Crystals that contain carbon compared by mean nearest-neighbour distance and density

For 13 crystals that contain carbon, we calculated mean nearest-neighbour distance and density with PBEsol, using SIESTA 5.4.2. The results are given in the following table. Note on the table: the mean atomic mass follows from the formula and is not an output of the calculations.

| crystal | structure | mean atomic mass (u) | mean nearest-neighbour distance (Å) | density (g/cm³) |
|---|---|---|---|---|
| Ta3NbWC5 | Imm2 | 87.97 | 2.21 | 13.46 |
| Hf2Nb4C5 | C2 | 71.70 | 2.16 | 9.57 |
| HgCN2 | R-3m | 60.15 | 1.55 | 7.14 |
| TiTaC2 | P-6m2 | 63.21 | 2.10 | 8.46 |
| WMoC | P3m1 | 97.27 | 2.11 | 13.05 |
| Nb4WC5 | R-3m | 61.55 | 2.21 | 9.38 |
| LiZnC12 | P6/mmm | 15.46 | 1.65 | 2.21 |
| ScAg3C | Pm-3m | 76.12 | 2.33 | 7.92 |
| Ta2Nb2CN2 | I-4m2 | 83.96 | 2.17 | 11.74 |
| ZrHf5C5N | Cm | 88.14 | 2.29 | 11.96 |
| TaNbC2 | P-3m1 | 74.47 | 2.26 | 10.66 |
| Sc2C | CdI2 type | 33.97 | 2.26 | 3.22 |
| SiC | Pmma | 20.05 | 1.76 | 3.11 |

At the upper end of the density column stands Ta3NbWC5 with 13.46 g/cm³. At the lower end stands LiZnC12 with 2.21 g/cm³. There is a general tendency for the mean atomic mass to be higher in crystals whose density is higher. Not every pair follows the rule. For Hf2Nb4C5 the density is 9.57 g/cm³ and for ScAg3C it is 7.92 g/cm³, yet the mean atomic mass of Hf2Nb4C5 (71.70 u) is lower than that of ScAg3C (76.12 u). ScAg3C is less dense than Hf2Nb4C5 even though its atoms are heavier. The reason is that they take up more room, with a volume per atom of 15.956 Å³ against 12.436 Å³, and density is the mean atomic mass divided by the volume per atom. Averaged over the 3 crystals that contain tungsten, the density is 11.96 g/cm³. For the remaining crystals the average is 7.60 g/cm³.